The density, mean nearest-neighbour distance and formation energy given here for 14 crystals that contain bismuth were obtained by calculation, with r2SCAN as the method and the unnamed code as the code. The mean atomic mass listed here is derived from the formula, not computed by the workflow.

| crystal | structure | density (g/cm³) | mean atomic mass (u) | mean nearest-neighbour distance (Å) | formation energy (eV/atom) |
|---|---|---|---|---|---|
| PbBi | P4/mmm | 10.901 | 208.09 | 3.51 | 0.09 |
| Ba6GaBiO2 | P4/mmm | 5.823 | 113.47 | 2.94 | -1.53 |
| GeBiSbTe4 | P2 | 6.384 | 130.54 | 2.85 | -0.05 |
| LiMgBi | half-Heusler | 5.795 | 80.08 | 2.82 | -0.32 |
| Sr2Ca2BiSbO | I4mm | 5.056 | 86.02 | 2.78 | -1.84 |
| RbBiO2 | R-3m | 7.293 | 81.61 | 2.56 | -1.32 |
| Ga4BiSbAsP | Cm | 5.762 | 89.44 | 2.47 | -0.22 |
| CsRbBi2F8 | P2/m | 5.719 | 65.69 | 2.41 | -2.73 |
| LiBiO2 | R-3m | 7.662 | 61.98 | 2.37 | -1.35 |
| BaNaHfBiO6 | F-43m | 7.495 | 64.38 | 2.24 | -2.42 |
| Sr2TiBiO6 | P4/mmm | 6.289 | 52.81 | 2.17 | -2.59 |
| Ta2Bi3N3O4 | I-4m2 | 11.023 | 91.24 | 2.16 | -0.99 |
| NbBi2O6 | Pbca | 8.198 | 67.43 | 2.08 | -1.80 |
| LiTi2BiO6 | P4/mmm | 5.893 | 40.76 | 2.07 | -2.55 |

Of the crystals in the table, PbBi has the largest mean nearest-neighbour distance, at 3.51 Å, and LiTi2BiO6 the smallest mean nearest-neighbour distance, at 2.07 Å. The two properties tend to move together: where the mean atomic mass is higher, the mean nearest-neighbour distance is usually larger too. Not every pair fits the tendency. The mean atomic mass of Ta2Bi3N3O4 (91.24 u) is higher than that of LiMgBi (80.08 u), but the mean nearest-neighbour distance of Ta2Bi3N3O4, 2.16 Å, is smaller than the 2.82 Å found for LiMgBi.